# Crystals of space group Im-3m that contain platinum: formation energy and lattice parameter a from calculation

For 7 crystals of space group Im-3m that contain platinum, the formation energy and lattice parameter a were computed with PBEsol in Quantum ESPRESSO, and the results appear in the table.

```
crystal    formation energy (eV/atom)  a (Å)
Zr4Pt7Ge6                       −0.77  8.257
Al4Ni3Pt                        −0.71  5.847
Al3Ni4Pt                        −0.56  5.777
Li4Pt                           −0.15  5.771
Hg4Pt                           −0.14  6.224
Tl4Pt                            0.14  6.549
Ag4Pt                            0.52  5.985
```

Across these crystals, the lattice parameter a and the formation energy appeared to vary independently. At one end of the range was Zr4Pt7Ge6, with a lattice parameter a of 8.257 Å. At the other was Li4Pt, with 5.771 Å.